Distance to the site's neighbours, change in volume per atom and substitution energy of point defects in crystals that contain tungsten

Calculations with PET-OMat-S+D3(BJ) in UPET 0.3.1 gave distance to the site's neighbours, change in volume per atom and substitution energy for 9 point defects in crystals that contain tungsten, as tabulated below.

<table>
<tr><th>crystal</th><th>crystal structure</th><th>defect</th><th>mean distance to neighbours (Å)</th><th>change in volume (%)</th><th>substitution energy (eV)</th></tr>
<tr><td>W4TeS7</td><td>P3m1</td><td>Ta-doped, cell of 36 atoms</td><td>2.44</td><td>0.331</td><td>-0.83</td></tr>
<tr><td>W4SeS7</td><td>P3m1</td><td>Nb-doped, cell of 48 atoms</td><td>2.45</td><td>0.305</td><td>-0.82</td></tr>
<tr><td>W3MoS8</td><td>Pmm2</td><td>Nb-doped, cell of 24 atoms</td><td>2.45</td><td>0.685</td><td>-0.79</td></tr>
<tr><td>W2Mo2Se5S3</td><td>P3m1</td><td>Sc-doped, cell of 36 atoms</td><td>2.60</td><td>0.781</td><td>-0.66</td></tr>
<tr><td>WMoSe4</td><td>P-6m2</td><td>V-doped, −1.2% biaxial strain in the (0001) plane, cell of 24 atoms</td><td>2.47</td><td>-0.695</td><td>-0.14</td></tr>
<tr><td>WMo3Te4Se4</td><td>P3m1</td><td>I-doped, cell of 36 atoms</td><td>2.71</td><td>0.255</td><td>0.41</td></tr>
<tr><td>W2Mo2SeS7</td><td>Cm</td><td>Sb-doped, cell of 24 atoms</td><td>2.76</td><td>1.938</td><td>2.21</td></tr>
<tr><td>WTeSe</td><td>P6_3mc</td><td>Sn-doped, −1.5% biaxial strain in the (0001) plane, cell of 24 atoms</td><td>2.80</td><td>1.923</td><td>3.11</td></tr>
<tr><td>WMo3TeS7</td><td>P3m1</td><td>Sb-doped, cell of 36 atoms</td><td>2.82</td><td>1.822</td><td>4.01</td></tr>
</table>

Distance to the site's neighbours generally follows substitution energy: crystals whose substitution energy is higher mostly have a larger distance to the site's neighbours. The tendency does not hold for V-doped WMoSe4 and Sc-doped W2Mo2Se5S3. With substitution energy values of -0.14 eV and -0.66 eV, the distance to the site's neighbours of V-doped WMoSe4 is smaller: 2.47 Å against 2.60 Å. Mean substitution energy is 1.67 eV for the 4 crystals that contain tellurium and -0.04 eV for the rest. At the top of the substitution energy range is Sb-doped WMo3TeS7 with 4.01 eV. At the bottom is Ta-doped W4TeS7 with -0.83 eV.

Only neutral defects are considered. The atoms involved are exchanged with the pure elements.